### Band gap, effective hole mass and effective electron mass of crystals that contain germanium

Calculation setup: rev-vdW-DF2, code CP2K. The table gives band gap, effective hole mass and effective electron mass for 11 crystals that contain germanium. The input structures are r2SCAN-relaxed. The average atomic mass column is taken from the chemical formula, not computed.

```
crystal            band gap (eV)  hole mass (mₑ)  electron mass (mₑ)  mean atomic mass (u)
GeSnO4 (Pnc2)               1.32             2.1                 0.2                    43
In2Ge2O7 (Fd-3m)            1.33             1.8                 0.2                    44
Ge3Sn2Te4Se (R3m)           0.44             0.4                 0.3                   104
ZrGeTe4 (Cmc2_1)            0.36             0.4                 0.3                   112
HfGeTe4 (Cmc2_1)            0.42             0.4                 0.3                   127
Hf2GeSnO8 (Cmmm)            1.95             1.8                 0.3                    56
Mg4SiGeO8 (P3m1)            4.00             2.8                 0.4                    23
Si3GeO8 (P2/m)              3.90             1.3                 0.5                    24
Si5GeN8 (Pm)                4.06             1.0                 0.5                    23
Si3GeO8 (C2)                4.75             2.3                 0.6                    24
ZnGePbSe4 (I-4)             0.61             0.8                 0.9                    94
```

The band gap of Si3GeO8 (C2) is the largest in the set (4.75 eV), and that of ZrGeTe4 is the smallest (0.36 eV). There is an inverse tendency between mean atomic mass and band gap. Where the mean atomic mass is higher, the band gap is mostly smaller. Hf2GeSnO8 and GeSnO4 do not fit the tendency. The mean atomic mass of Hf2GeSnO8 is higher (56 u against 43 u), while its band gap is larger (1.95 eV against 1.32 eV).